Computed maximum shift of a host atom and defect formation energy for copper vacancies in crystals that contain copper

Here we collect maximum shift of a host atom and defect formation energy of 9 copper vacancies in crystals that contain copper, each value calculated with PET-OMAD-S using UPET.

| crystal | crystal structure | defect | max. shift of a host atom (Å) | defect formation energy (eV) |
|---|---|---|---|---|
| TiAl2Cu | P4/mmm | Cu vacancy, cell of 31 atoms | 0.06 | 0.5 |
| Cu4SbAs | P4mm | Cu vacancy (next to 1 As, 4 Cu and 4 Sb), cell of 23 atoms | 0.06 | 0.1 |
| Al6CuPt2 | P-3m1 | Cu vacancy, cell of 35 atoms | 0.07 | 1.5 |
| Al3Cu | P4/mmm | Cu vacancy, cell of 31 atoms | 0.10 | 0.7 |
| Al3CuAg2 | P3m1 | Cu vacancy, cell of 23 atoms | 0.10 | 0.9 |
| Al2Cu | CdI2 type | Cu vacancy, cell of 26 atoms | 0.10 | 0.7 |
| ZrCuSi2 | P4/nmm | Cu vacancy, cell of 31 atoms | 0.17 | 1.3 |
| Al5Cu2AgIr2 | Cm | Cu vacancy (10-fold site), cell of 29 atoms | 0.18 | 1.2 |
| CdCu3S4 | P3m1 | Cu vacancy (site 2 of 3), cell of 31 atoms | 0.26 | 1.8 |

The table shows the defect formation energy mostly following the maximum shift of a host atom: larger maximum shift of a host atom, higher defect formation energy. The Cu vacancy in Al3Cu and the Cu vacancy in Al6CuPt2 do not fit the tendency. With the larger maximum shift of a host atom (0.10 Å against 0.07 Å), the Cu vacancy in Al3Cu still has the lower defect formation energy (0.7 eV against 1.5 eV).

All defects here are neutral. Their energies assume that atoms are exchanged with the pure elements.